Below are 11 crystals of space group P6_3/mmc that contain nitrogen with their formation energy and density of states near the Fermi level. Every value comes from a PBE calculation in Quantum ESPRESSO.

```
crystal,formation energy (eV/atom),DOS within 0.2 eV of the Fermi level (states/eV per atom)
Ti2AlN,-1.19,0.476
VN,-1.13,0.386
TaN,-1.02,0.225
NbN,-0.98,0.599
TiMoN2,-0.96,0.605
Ta2N,-0.69,0.508
AlWN2,-0.50,0.314
AlMoN2,-0.49,0.307
WN,-0.19,0.319
Tc2N,-0.14,0.536
RuWN2,0.13,0.752
```

The density of states near the Fermi level ranges from 0.225 states/eV per atom for TaN to 0.752 states/eV per atom for RuWN2. The formation energy does not follow the density of states near the Fermi level in any clear way within this set. Along VN 0.386 states/eV per atom, NbN 0.599 states/eV per atom, TaN 0.225 states/eV per atom, where a single element moves down its group, the density of states near the Fermi level follows no monotonic course.